**Crystals that contain germanium and their band gap, effective electron mass, density and formation energy**

This page gathers band gap, effective electron mass, density and formation energy for 11 crystals that contain germanium. None of these numbers are measured. They come from PBE calculations run in CP2K.

```
crystal       structure  band gap (eV)  electron mass (mₑ)  density (g/cm³)  formation energy (eV/atom)
Y2SiGeO7             Cm          4.365                0.49             4.25                       -2.86
HfSiGe2O8            P3          4.161                0.86             3.43                       -2.19
HfGeN2O              Cm          2.361                0.51             6.15                       -1.31
ZrHf2Si2GeN8         C2          1.776                0.65             6.70                       -1.12
Hf2SiGeO8          C2/m          1.449                0.37             7.52                       -2.70
SiGePbO6             P2          1.436                0.76             4.11                       -1.49
GeSnSe4             I-4          1.423                0.28             4.37                       -0.27
MgGeC2N4           C2/m          1.038                0.38             2.92                       -0.19
SiGeSnS6             P2          0.761                0.21             2.43                       -0.19
Si5Ge6Sn             C2          0.464                0.14             4.13                        0.07
Si4Ge5Sn             Cm          0.298                0.18             4.20                        0.05
```

- On the whole, a larger band gap goes with a larger effective electron mass in this table. Expect some exceptions.
- Compare Y2SiGeO7 with SiGePbO6: Y2SiGeO7 has a larger band gap (4.365 eV versus 1.436 eV), and still its effective electron mass of 0.49 mₑ is smaller than the 0.76 mₑ of SiGePbO6.
- Compare Hf2SiGeO8 and SiGePbO6. Their band gap is close (1.449 eV versus 1.436 eV), while their effective electron mass is not (0.37 mₑ versus 0.76 mₑ).
- Taking only the 4 crystals that contain tin, the mean effective electron mass comes to 0.20 mₑ. The rest of the table gives 0.57 mₑ.
- HfSiGe2O8 comes out on top in effective electron mass, at 0.86 mₑ, while Si5Ge6Sn sits at the bottom with 0.14 mₑ.

A calculated crystal is not always one that can be made. Some of the crystals here exist only on paper, and calculations like these cannot settle the question.